Elastic constant C13, elastic constant C44 and density of states near the Fermi level of crystals that contain vanadium

Entries: 13 crystals that contain vanadium. For each, elastic constant C13, elastic constant C44 and density of states near the Fermi level as calculated with PBEsol (unnamed code).

| crystal | structure | C13 (GPa) | C44 (GPa) | DOS within 0.2 eV of the Fermi level (states/eV per atom) |
|---|---|---|---|---|
| VAu | P4/nmm | 172 | 65 | 1.154 |
| TiVGe2 | P4/mmm | 46 | 6 | 0.844 |
| VMoC | I-4m2 | 136 | 121 | 0.701 |
| V3Pd2 | I4/mmm | 171 | 77 | 0.903 |
| VWN | R3m | 242 | 85 | 0.615 |
| Ti2VCN2 | I4mm | 124 | 181 | 0.444 |
| Nb2VCN2 | I4mm | 135 | 106 | 0.705 |
| TaVC2 | R-3m | 189 | 260 | 0.402 |
| Ta2Nb2VN5 | P-6m2 | 151 | 240 | 0.110 |
| VW3CN3 | P3m1 | 234 | 171 | 0.412 |
| ZrVN2 | P4/mmm | 89 | 120 | 0.734 |
| Nb2VC3 | P-3m1 | 208 | 242 | 0.417 |
| ZrTiVN3 | P3m1 | 214 | 215 | 0.494 |

Where the elastic constant C44 is higher, the density of states near the Fermi level is mostly lower. ZrVN2 and VWN go against the trend. Elastic constant C44: 120 GPa and 85 GPa. Density of states near the Fermi level: 0.734 states/eV per atom and 0.615 states/eV per atom, so the density of states near the Fermi level of ZrVN2 is higher. The 3 crystals that contain niobium average 0.411 states/eV per atom in density of states near the Fermi level. The others average 0.670 states/eV per atom.